# A survey of crystals that contain oxygen: computed volume per atom, formation energy and density

The following table reports calculated values of the volume per atom, formation energy and density for 15 crystals that contain oxygen, obtained at the r2SCAN+D3(BJ) level in VASP. The mean atomic mass requires no calculation, since it is fixed by the formula of each crystal.

| crystal | volume per atom (Å³) | formation energy (eV/atom) | mean atomic mass (u) | density (g/cm³) |
|---|---|---|---|---|
| Sc2CdSnO6 (P-3m1) | 12.851 | −2.58 | 41.7 | 5.4 |
| MgSnO2 (P2_1/m) | 15.552 | −2.04 | 43.8 | 4.7 |
| TeCO (R3m) | 26.975 | −0.13 | 51.9 | 3.2 |
| PbO (Pbcm) | 19.381 | −1.29 | 111.6 | 9.6 |
| K3NaSe2O6 (P-3) | 16.630 | −1.66 | 32.9 | 3.3 |
| TlAgO2 (R-3m) | 16.126 | −0.59 | 86.1 | 8.9 |
| ZnSnO2 (P2_1/m) | 14.740 | −1.38 | 54.0 | 6.1 |
| Ga2CuSiO6 (P-6m2) | 10.391 | −1.82 | 32.7 | 5.2 |
| MgSnO3 (R32) | 11.136 | −2.40 | 38.2 | 5.7 |
| H3Se2C4NO (P-1) | 12.947 | −0.10 | 21.7 | 2.8 |
| Li2Bi2SO3 (Imm2) | 18.710 | −1.31 | 64.0 | 5.7 |
| CaSbAsO6 (P312) | 12.309 | −2.09 | 37.0 | 5.0 |
| Nd2TeO2 (P-3m1) | 20.735 | −3.16 | 89.6 | 7.2 |
| Al2CuO4 (spinel) | 9.304 | −2.58 | 25.9 | 4.6 |
| MgSn3O4 (I4mm) | 16.800 | −1.70 | 55.6 | 5.5 |

At one end of the range of densities stands PbO with 9.6 g/cm³, at the other H3Se2C4NO with 2.8 g/cm³. Taken together, the entries show the density growing with the mean atomic mass in most cases, so that a higher mean atomic mass mostly goes with a higher density. One pair that goes against it is TeCO and Ga2CuSiO6. Although TeCO has the higher mean atomic mass, 51.9 u compared with 32.7 u, its density of 3.2 g/cm³ is lower than the 5.2 g/cm³ of Ga2CuSiO6. Although its atoms are heavier, TeCO is the less dense of the two, because they take up more room, with a volume per atom of 26.975 Å³ against 10.391 Å³ for Ga2CuSiO6.